Table of density of states near the Fermi level, elastic constant C11, minimum optical phonon frequency and Fermi velocity for crystals with the half-Heusler structure

For 13 crystals with the half-Heusler structure, the density of states near the Fermi level, elastic constant C11, minimum optical phonon frequency and Fermi velocity were calculated with PBEsol, using VASP, and are given below.

```
crystal,DOS within 0.2 eV of the Fermi level (states/eV per atom),C11 (GPa),min. optical phonon at Γ (cm⁻¹),mean Fermi velocity (×10⁵ m/s)
InAgAu,0.4,89.29,109.37,11.27
CdPtPb,0.4,118.01,110.15,9.52
InCuAu,0.4,95.91,115.02,10.96
YZnPb,0.6,92.85,118.86,5.70
MgAuSb,0.2,104.71,124.19,7.11
MgInGe,0.6,47.78,125.83,8.09
LuZnSn,0.5,118.03,132.02,6.42
MgPdSb,0.4,129.81,150.46,8.22
LiMgSn,0.4,53.68,156.18,8.38
MgNiBi,0.5,132.36,156.99,6.79
HfRuSi,1.3,222.78,158.86,3.06
ZnAlCo,0.5,173.96,216.88,5.61
VNiP,0.9,221.56,264.35,1.82
```

The highest elastic constant C11 in the table, 222.78 GPa, was found for HfRuSi. The lowest, 47.78 GPa, was found for MgInGe. In most cases, a higher minimum optical phonon frequency went with a higher elastic constant C11. LiMgSn and CdPtPb went against this. With a minimum optical phonon frequency of 156.18 cm⁻¹, LiMgSn exceeded CdPtPb, at 110.15 cm⁻¹, yet the elastic constant C11 of LiMgSn was 53.68 GPa and thus lower than the 118.01 GPa of CdPtPb. In the comparison of MgInGe with InCuAu, the tendency was broken as well. The minimum optical phonon frequency of MgInGe was higher than that of InCuAu (125.83 cm⁻¹ against 115.02 cm⁻¹), but its elastic constant C11 was lower (47.78 GPa against 95.91 GPa).